Ionisation energy, minimum direct gap and electron affinity of sheets that contain platinum: calculated values

I calculated the ionisation energy, minimum direct gap and electron affinity of 8 sheets that contain platinum with HSE06, using VASP, and the values are collected below. The geometries used here had been relaxed with PBE in advance.

| crystal | ionisation energy (eV) | minimum direct gap (eV) | electron affinity (eV) |
|---|---|---|---|
| PtPbSe4 | 5.917 | 0.885 | 5.4 |
| ZrTiPtS6 | 6.639 | 1.958 | 4.9 |
| PtSnTe4 | 5.235 | 0.943 | 4.8 |
| ZrPtSe4 | 5.593 | 1.304 | 4.8 |
| PtSnS4 | 6.807 | 2.644 | 4.6 |
| PtSn2S6 | 7.030 | 2.765 | 4.6 |
| PtSnSe4 | 6.104 | 1.933 | 4.5 |
| PtTe2 | 5.144 | 1.429 | 4.0 |

At the top of the range in minimum direct gap is PtSn2S6 with 2.765 eV, at the bottom PtPbSe4 with 0.885 eV. Broadly, the minimum direct gap rises with the ionisation energy across the table, though not in every case. One exception is PtPbSe4: its ionisation energy is higher than that of PtTe2 (5.917 eV against 5.144 eV), yet its minimum direct gap is smaller (0.885 eV against 1.429 eV). Averaged over the 3 crystals that contain sulfur, the minimum direct gap is 2.456 eV, against 1.299 eV for the rest.